## How crystals that contain lead compare: maximum zone-centre phonon frequency without LO shift, minimum optical phonon frequency, volume per atom and density

We calculated the maximum zone-centre phonon frequency without LO shift, minimum optical phonon frequency, volume per atom and density of 11 crystals that contain lead. The method was PBEsol, and the program was VASP 6.6.1. The results fill the table below.

| crystal | structure | max. phonon at Γ, no LO shift (cm⁻¹) | min. optical phonon at Γ (cm⁻¹) | volume per atom (Å³) | density (g/cm³) |
|---|---|---|---|---|---|
| IrPb | R-3m | 150 | 91 | 19.2 | 17.255 |
| SiPb2 | fluorite | 173 | 76 | 28.4 | 8.616 |
| YZnPb | half-Heusler | 175 | 119 | 24.4 | 8.188 |
| Pb2SeS | R-3m | 189 | 55 | 27.0 | 8.069 |
| Pb2TeS | P4/mmm | 96 | -71 | 29.8 | 7.996 |
| MgPb2TeSe2 | P-3m1 | 211 | 52 | 27.3 | 7.347 |
| Ge2PbTe3 | P-3m1 | 159 | -36 | 28.3 | 7.196 |
| PbSe2 | rutile | 164 | -73 | 30.4 | 6.649 |
| SrPbF4 | P4/mmm | 340 | 80 | 16.5 | 6.214 |
| PbS2 | rutile | 297 | -84 | 26.1 | 5.745 |
| NaLi2Pb | Heusler | 277 | 133 | 20.9 | 4.840 |

PbSe2 has the largest volume per atom in the table, at 30.4 Å³. SrPbF4 has the smallest, at 16.5 Å³. In most cases, the crystal with the larger volume per atom has the lower minimum optical phonon frequency. Not every crystal fits. SiPb2 has a larger volume per atom than PbS2, 28.4 Å³ against 26.1 Å³. Yet its minimum optical phonon frequency is higher, 76 cm⁻¹ against -84 cm⁻¹. SiPb2 and Ge2PbTe3 nearly match in volume per atom (28.4 Å³ and 28.3 Å³). Their minimum optical phonon frequency values, 76 cm⁻¹ and -36 cm⁻¹, are far apart. Look for negative numbers among the phonon frequencies. Each one stands for an imaginary frequency. Its presence means this form of the crystal is not stable.